## Selected crystals of space group Im-3m and their calculated electron mean free path at 300 K and volume per atom

The following table presents the electron mean free path at 300 K and volume per atom of 10 crystals of space group Im-3m, as calculated with r2SCAN using the unnamed plane-wave code.

```
crystal	electron mean free path at 300 K (nm)	volume per atom (Å³)
V7Rh	3	13.2
V7Ru	2	13.2
V7Pt	6	13.3
TaW7	25	16.1
V3Mo5	15	14.7
Ta3W5	22	16.5
Nb3W5	22	16.6
Ti3Mo5	3	15.6
V3W5	18	14.8
Ti3W5	3	15.8
```

Crystals with a larger volume per atom generally have a longer electron mean free path at 300 K as well, although the relation is not strict. Ti3W5 and V3Mo5 do not follow the tendency. The volume per atom is 15.8 Å³ for Ti3W5 and 14.7 Å³ for V3Mo5, so larger for Ti3W5, while the electron mean free path at 300 K of Ti3W5 (3 nm) is shorter than that of V3Mo5 (15 nm). In the comparison of Ti3Mo5 with V7Pt, the expected relation is again not observed: Ti3Mo5 shows the larger volume per atom (15.6 Å³ versus 13.3 Å³), and yet its electron mean free path at 300 K of 3 nm is shorter than the value of 6 nm for V7Pt.